The gap between filled and empty levels and maximum atomic spin moment given here for 6 point defects in crystals that contain potassium were obtained by calculation, using WC as implemented in SIESTA 5.4.2. Structural relaxation was done beforehand with PBEsol, and the values here were calculated on those structures.

| crystal | crystal structure | defect | gap between filled and empty levels (eV) | max. spin moment of an atom (μB) |
|---|---|---|---|---|
| RbKTiCl6 | F-43m | V-doped, cell of 36 atoms | 0.00 | 0.99 |
| K2S | antifluorite | K vacancy, cell of 23 atoms | 0.00 | 0.18 |
| K6MnO4 | P6_3mc | Mn vacancy, cell of 43 atoms | 0.02 | 4.02 |
| K2MnF4 | I4/mmm | F vacancy (6-fold site), cell of 27 atoms | 0.44 | 4.78 |
| K9Te3H2F | P-3m1 | Cl-doped, cell of 30 atoms | 0.54 | 0.20 |
| K2PtF6 | P-3m1 | H interstitial, cell of 28 atoms | 0.94 | 0.64 |

The F vacancy in K2MnF4 has the largest maximum atomic spin moment in this set, 4.78 μB, while the K vacancy in K2S has the smallest, 0.18 μB. In this table, the maximum atomic spin moment and the gap between filled and empty levels show no clear relation to each other.